Here we look at 8 films with (010) faces that contain tungsten. For each one, the table gives the mean nearest-neighbour distance and density of states near the Fermi level, calculated with PBE using Quantum ESPRESSO 7.5.

| crystal | crystal structure | film | mean nearest-neighbour distance (Å) | DOS within 0.2 eV of the Fermi level (states/eV per atom) |
|---|---|---|---|---|
| NbW(010) | Cmmm | 9.1 Å | 2.74 | 0.86 |
| Zr3Ru2WSi3(010) | Amm2 | 17.8 Å | 2.58 | 0.54 |
| ZrTiW2C4(010) | C2/m | 6.2 Å | 2.07 | 0.49 |
| W4Mo(010) | Fmmm | 9.0 Å | 2.69 | 0.81 |
| WMo3N2(010) | Imm2 | 8.5 Å | 2.08 | 0.65 |
| Nb2WMo(010) | Cmm2 | 6.9 Å | 2.74 | 1.11 |
| Ta2RuW2Mo(010) | – | 14 Å, Ru at the surface | 2.68 | 0.65 |
| W5Mo(010) | Cmmm | 4.5 Å | 2.60 | 1.03 |

In this table, a higher density of states near the Fermi level mostly comes with a larger mean nearest-neighbour distance. We should read this as a tendency, since not every pair of crystals follows it. W5Mo(010) does not follow this pattern. Its density of states near the Fermi level of 1.03 states/eV per atom is higher than the 0.81 states/eV per atom of W4Mo(010), yet its mean nearest-neighbour distance, 2.60 Å, is smaller than that of W4Mo(010) (2.69 Å). If we pick out the 5 crystals that contain molybdenum, their mean density of states near the Fermi level comes to 0.85 states/eV per atom. The others have a mean density of states near the Fermi level of 0.63 states/eV per atom. Of all the crystals in the table, Nb2WMo(010) has the highest density of states near the Fermi level, at 1.11 states/eV per atom, and ZrTiW2C4(010) has the lowest density of states near the Fermi level, at 0.49 states/eV per atom.